This table holds 11 nitrogen vacancies in crystals that contain nitrogen. For each one it gives the defect formation energy and outward shift of the neighbours, as calculated with MACE-MPA-0+D3(BJ) in MACE 0.3.16.

<table>
<tr><th>crystal</th><th>crystal structure</th><th>defect</th><th>defect formation energy (eV)</th><th>mean outward shift of neighbours (Å)</th></tr>
<tr><td>AgCNO</td><td>Cmcm</td><td>N vacancy, cell of 31 atoms</td><td>-1.63</td><td>-0.63</td></tr>
<tr><td>Si5GeN8</td><td>Pm</td><td>N vacancy (site 8 of 8), cell of 27 atoms</td><td>3.98</td><td>-0.12</td></tr>
<tr><td>AlGa2N3</td><td>P3m1</td><td>N vacancy (site 5 of 6), cell of 35 atoms</td><td>3.55</td><td>-0.10</td></tr>
<tr><td>SiGe5N8</td><td>I-4</td><td>N vacancy (next to 3 Ge), cell of 27 atoms</td><td>1.96</td><td>-0.10</td></tr>
<tr><td>AlN</td><td>wurtzite</td><td>N vacancy, cell of 35 atoms</td><td>5.65</td><td>-0.08</td></tr>
<tr><td>AlGaIn6N8</td><td>P3m1</td><td>N vacancy (site 3 of 4), cell of 31 atoms</td><td>2.13</td><td>-0.06</td></tr>
<tr><td>YAl2GaN4</td><td>P3m1</td><td>N vacancy (next to 1 Al), cell of 31 atoms</td><td>3.33</td><td>0.04</td></tr>
<tr><td>Sc2GaN3</td><td>P-3m1</td><td>N vacancy (next to 6 Sc), −0.5% biaxial strain in the (0001) plane, cell of 23 atoms</td><td>4.29</td><td>0.05</td></tr>
<tr><td>AlBN2</td><td>P-4m2</td><td>N vacancy, −1.2% biaxial strain in the (001) plane, cell of 63 atoms</td><td>4.38</td><td>0.06</td></tr>
<tr><td>Sc3AlInN5</td><td>Cm</td><td>N vacancy (site 3 of 5), cell of 29 atoms</td><td>2.92</td><td>0.09</td></tr>
<tr><td>ZrHf2N4</td><td>Cmcm</td><td>N vacancy (next to 3 Hf and 2 Zr), cell of 41 atoms</td><td>2.34</td><td>0.16</td></tr>
</table>

We see no clear link between the defect formation energy and the outward shift of the neighbours in these data. Of all crystals here, the N vacancy in ZrHf2N4 has the largest outward shift of the neighbours. Its value is 0.16 Å. The smallest outward shift of the neighbours belongs to the N vacancy in AgCNO, with -0.63 Å.

All defects here carry no charge. The energies assume that atoms are exchanged with the pure elements.